Here we present outward shift of the neighbours, defect formation energy and maximum shift of a host atom for 9 point defects in crystals that contain gallium, all calculated with PBE in GPAW 26.7.0.

| crystal | crystal structure | defect | mean outward shift of neighbours (Å) | defect formation energy (eV) | max. shift of a host atom (Å) |
|---|---|---|---|---|---|
| Al3Ga5As8 | P3m1 | As-on-Al antisite (site 3 of 3), cell of 48 atoms | 0.138 | 2.100 | 0.164 |
| LaGa6Pd | P4/mmm | Pd-on-Ga antisite (next to 3 Ga and 2 Pd), cell of 32 atoms | 0.003 | -0.358 | 0.168 |
| AlGa2As3 | Imm2 | Al-on-Ga antisite, cell of 30 atoms | -0.013 | -0.273 | 0.013 |
| AlGa3Bi2As2 | P3m1 | Al-on-Ga antisite (site 2 of 3), cell of 32 atoms | -0.013 | -0.145 | 0.024 |
| Sc2GaBi3 | P-6m2 | Bi vacancy (7-fold site), cell of 23 atoms | -0.022 | 0.929 | 0.352 |
| Ga2Se3 | Cc | Se vacancy (site 3 of 3), cell of 29 atoms | -0.084 | 2.473 | 0.735 |
| BaGa4Cu3 | P4/mmm | Cu vacancy (8-fold site), cell of 31 atoms | -0.112 | 0.738 | 0.112 |
| Ga4SbAs3 | P-43m | Ga vacancy, cell of 31 atoms | -0.301 | 2.694 | 0.640 |
| Al3Ga3SbAs5 | P3m1 | As vacancy (site 1 of 5), cell of 35 atoms | -0.514 | 2.822 | 1.351 |

The As vacancy in Al3Ga3SbAs5 shows the largest maximum shift of a host atom in the table, at 1.351 Å, while the Al-on-Ga antisite in AlGa2As3 shows the smallest, at 0.013 Å. Crystals with a larger maximum shift of a host atom tend to have a higher defect formation energy as well. The Pd-on-Ga antisite in LaGa6Pd and the Al-on-Ga antisite in AlGa3Bi2As2 go against this trend: the Pd-on-Ga antisite in LaGa6Pd has the larger maximum shift of a host atom of the two (0.168 Å against 0.024 Å), yet its defect formation energy is lower (-0.358 eV against -0.145 eV). We consider neutral defects only, and their energies assume atoms are exchanged with the pure elements.